Results for chlorine-doped crystals: maximum gap near the Fermi level, change in volume per atom and substitution energy

This table collects calculated values of maximum gap near the Fermi level, change in volume per atom and substitution energy for 12 chlorine-doped crystals. The calculations used HSE06 as implemented in the unnamed plane-wave code.

<table>
<tr><th>crystal</th><th>crystal structure</th><th>defect</th><th>max. gap near the Fermi level (eV)</th><th>change in volume (%)</th><th>substitution energy (eV)</th></tr>
<tr><td>Mg3Pb4Se4S3</td><td>R3m</td><td>Cl-doped, cell of 42 atoms</td><td>0.51</td><td>-0.12</td><td>-0.142</td></tr>
<tr><td>CdHg2Se2S</td><td>Cmc2_1</td><td>Cl-doped, cell of 36 atoms</td><td>0.54</td><td>2.24</td><td>0.036</td></tr>
<tr><td>ZnAg2GeSe4</td><td>I-4</td><td>Cl-doped, cell of 32 atoms</td><td>0.64</td><td>1.08</td><td>0.256</td></tr>
<tr><td>CdGeP2</td><td>I-42d</td><td>Cl-doped, cell of 32 atoms</td><td>1.17</td><td>1.93</td><td>0.428</td></tr>
<tr><td>Mg2GaCuSe4</td><td>I-42m</td><td>Cl-doped, cell of 40 atoms</td><td>1.15</td><td>1.12</td><td>0.606</td></tr>
<tr><td>BaScCuSe3</td><td>Cmcm</td><td>Cl-doped, cell of 36 atoms</td><td>1.57</td><td>0.06</td><td>0.690</td></tr>
<tr><td>MgCu2SiSe4</td><td>Pmn2_1</td><td>Cl-doped, cell of 32 atoms</td><td>1.18</td><td>1.16</td><td>0.819</td></tr>
<tr><td>ZnCd5Se2S4</td><td>Cm</td><td>Cl-doped, cell of 24 atoms</td><td>1.73</td><td>2.70</td><td>1.016</td></tr>
<tr><td>Al4SeC2S</td><td>I-4</td><td>Cl-doped, cell of 64 atoms</td><td>2.20</td><td>-0.27</td><td>1.098</td></tr>
<tr><td>CuPN2</td><td>I-42d</td><td>Cl-doped, cell of 32 atoms</td><td>1.91</td><td>6.07</td><td>5.076</td></tr>
<tr><td>BP</td><td>wurtzite</td><td>Cl-doped, cell of 72 atoms</td><td>0.74</td><td>0.98</td><td>5.606</td></tr>
<tr><td>AlN</td><td>wurtzite</td><td>Cl-doped, cell of 72 atoms</td><td>5.09</td><td>2.42</td><td>8.726</td></tr>
</table>

The substitution energy is highest for Cl-doped AlN (8.726 eV). It is lowest for Cl-doped Mg3Pb4Se4S3 (-0.142 eV). Where the maximum gap near the Fermi level is larger, the substitution energy is usually higher too. Cl-doped BaScCuSe3 and Cl-doped BP form an exception. The maximum gap near the Fermi level of Cl-doped BaScCuSe3 (1.57 eV) is larger than that of Cl-doped BP (0.74 eV). Even so, the substitution energy of Cl-doped BaScCuSe3 (0.690 eV) is lower than that of Cl-doped BP (5.606 eV). For the 8 crystals that contain selenium, the mean substitution energy is 0.547 eV. It is 4.959 eV for all other crystals. The defect energies are for neutral defects. They assume that atoms are exchanged with the pure elements.